### Debye temperature, elastic constant C13 and maximum zone-centre phonon frequency without LO shift for crystals that contain tellurium: calculated values

We computed Debye temperature, elastic constant C13 and maximum zone-centre phonon frequency without LO shift with SevenNet-0 in SevenNet for 16 crystals that contain tellurium, and the table gives the results.

```
crystal             elastic Debye temperature (K)  C13 (GPa)  max. phonon at Γ, no LO shift (cm⁻¹)
Cu2SnPbTe4 (I-4)                           109.77      32.34                                   171
AlAuTe2 (P3m1)                             126.48      37.05                                   307
ZnCd2HgTe4 (P3m1)                          135.00      25.48                                   156
NaBiTeSe (R3m)                             155.46      20.18                                   144
CdSn2Te2Se (P3m1)                          161.75      36.08                                   157
Cd5TeSe2S2 (I-4m2)                         169.82      38.52                                   241
LuScTe2 (R-3m)                             179.95      52.32                                   192
Sn3TeSe2 (P-3m1)                           190.25      34.60                                   161
AlCuTe2 (P3m1)                             192.62      32.10                                   346
Zn3Te2Se (P3m1)                            195.95      30.10                                   197
Zn4TeSe3 (P3m1)                            215.35      33.85                                   207
Zn4TeSe2S (P3m1)                           228.55      36.23                                   259
Zn7HgTe2S6 (P3m1)                          232.30      39.30                                   296
Hf2TeN2 (P-3m1)                            290.07     102.39                                   502
Be7HgTe2S6 (P3m1)                          327.20      41.61                                   643
SrMnTeO6 (P312)                            391.22      48.70                                   633
```

There is a clear tendency in the table for a higher maximum zone-centre phonon frequency without LO shift to come with a higher Debye temperature. Look at AlAuTe2 and Sn3TeSe2 to see that the rule is not strict: AlAuTe2 has a higher maximum zone-centre phonon frequency without LO shift (307 cm⁻¹ against 161 cm⁻¹), but a lower Debye temperature (126.48 K against 190.25 K).

The maximum zone-centre phonon frequency without LO shift runs from 144 cm⁻¹ for NaBiTeSe up to 643 cm⁻¹ for Be7HgTe2S6. Averaged over the 7 crystals that contain selenium, the maximum zone-centre phonon frequency without LO shift is 195 cm⁻¹, compared with 361 cm⁻¹ for the rest.

Not every crystal in this list is known to be makeable, and some exist only on paper. Calculations of this kind cannot settle that.